For 8 single layers, the electron affinity, minimum direct gap and ionisation energy were calculated with PBEsol using VASP 6.6.1. The results are given below.

```
crystal    electron affinity (eV)  minimum direct gap (eV)  ionisation energy (eV)
TiO2                         5.62                    2.910                    8.36
HfSnO4                       5.32                    3.185                    8.12
ZrO2                         3.40                    4.747                    7.89
LaClO                        2.93                    4.215                    7.14
ZrSn3S8                      5.88                    1.211                    6.55
TiRuCl6                      5.01                    0.950                    5.89
BiAsS3                       4.50                    1.427                    5.83
ZnBiSbTe4                    4.44                    0.807                    4.79
```

Of the crystals listed, TiO2 has the highest ionisation energy (8.36 eV) and ZnBiSbTe4 the lowest ionisation energy (4.79 eV). The minimum direct gap is mostly larger where the ionisation energy is higher, though not in every case. TiO2 and ZrO2 run against this tendency: TiO2 has the higher ionisation energy (8.36 eV against 7.89 eV), yet its minimum direct gap is smaller (2.910 eV against 4.747 eV). Averaged over the 4 crystals that contain oxygen, the ionisation energy is 7.88 eV, against 5.76 eV for the rest.